Crystals that contain titanium and their minimum direct gaps

For 15 crystals that contain titanium, the minimum direct gaps given below were obtained from r2SCAN+rVV10 calculations carried out in VASP. The crystal structures used here had previously been relaxed with r2SCAN+D3(BJ). Unlike the other columns, the mean atomic mass is determined by the formula alone and was not calculated. These calculations say nothing about whether all of the crystals can be made, and some exist only on paper.

| crystal | structure | mean atomic mass (u) | minimum direct gap (eV) |
|---|---|---|---|
| HfTiSe2S2 | P2/m | 74.74 | 0.38 |
| TiPtS4 | P2/m | 61.86 | 0.78 |
| ZrHf2TiSe8 | P2 | 93.99 | 0.53 |
| TiSn2Se3S3 | R3 | 68.71 | 0.76 |
| ZrTiSeS3 | P3m1 | 52.37 | 0.44 |
| TiN2O6F2 | P-3m1 | 19.08 | 1.63 |
| HfTiSe2S2 | Pm | 74.74 | 0.42 |
| TiAs2O6F2 | P-3m1 | 30.15 | 2.86 |
| Zr2TiSe6 | C2/m | 78.24 | 0.41 |
| TiGeTe6 | C2/m | 110.76 | 0.49 |
| TiP2O6F2 | P-3m1 | 22.16 | 2.76 |
| TiSn3SeS7 | Cm | 58.95 | 0.67 |
| Hf2TiSe6 | C2/m | 97.63 | 0.24 |
| Zr2HfTiSe8 | P2/m | 86.71 | 0.41 |
| ZrHf2TiS8 | P2/m | 62.71 | 0.84 |

Among these crystals, TiAs2O6F2 has the largest minimum direct gap (2.86 eV) and Hf2TiSe6 the smallest minimum direct gap (0.24 eV). Mean atomic mass and minimum direct gap are negatively correlated in this set: crystals whose mean atomic mass is higher mostly have a smaller minimum direct gap. The trend does not hold for TiGeTe6 and HfTiSe2S2 (P2/m). Although the mean atomic mass of TiGeTe6, 110.76 u, is higher than that of HfTiSe2S2 (P2/m), 74.74 u, the minimum direct gap of TiGeTe6 (0.49 eV) is larger than that of HfTiSe2S2 (P2/m) (0.38 eV). The comparison of TiSn2Se3S3 with ZrTiSeS3 also departs from the trend. Although the mean atomic mass of TiSn2Se3S3 is higher (68.71 u compared with 52.37 u), its minimum direct gap of 0.76 eV is larger than the 0.44 eV found for ZrTiSeS3. Averaged over the 3 crystals that contain oxygen, the minimum direct gap is 2.42 eV. For the remaining crystals the mean is 0.53 eV. Replacing one element successively by those below it in its group raises the minimum direct gap at each step (TiN2O6F2 1.63 eV, TiP2O6F2 2.76 eV, TiAs2O6F2 2.86 eV).